The minimum direct gap, density and mean nearest-neighbour distance of crystals that contain boron

For 7 crystals that contain boron we have calculated the minimum direct gap, density and mean nearest-neighbour distance with RPBE+D3, using VASP 6.6.1, and the results are collected in the following table. One column stands apart: the mean atomic mass is fixed by the formula and is not a result of the calculations.

| crystal | structure | minimum direct gap (eV) | density (g/cm³) | mean nearest-neighbour distance (Å) | mean atomic mass (u) |
|---|---|---|---|---|---|
| InBP2 | P-4m2 | 0.5 | 4.36 | 2.18 | 46.89 |
| AlB3As4 | P-43m | 0.9 | 4.59 | 2.17 | 44.89 |
| B2SbAs | P-4m2 | 0.9 | 5.64 | 2.16 | 54.58 |
| AlBP2 | P-4m2 | 0.8 | 2.61 | 2.12 | 24.93 |
| GaBP2 | P-4m2 | 0.8 | 3.76 | 2.12 | 35.62 |
| InB3N4 | P-43m | 3.4 | 5.18 | 1.72 | 25.41 |
| KBH4 | F-43m | 6.6 | 1.14 | 1.51 | 8.99 |

On the whole, the minimum direct gap is smaller where the mean nearest-neighbour distance is larger. This is a tendency, not a strict law. AlB3As4 is an exception: its mean nearest-neighbour distance is larger than that of AlBP2 (2.17 Å against 2.12 Å), yet its minimum direct gap is larger, 0.9 eV against 0.8 eV. The largest minimum direct gap in the table belongs to KBH4 (6.6 eV), the smallest to InBP2 (0.5 eV).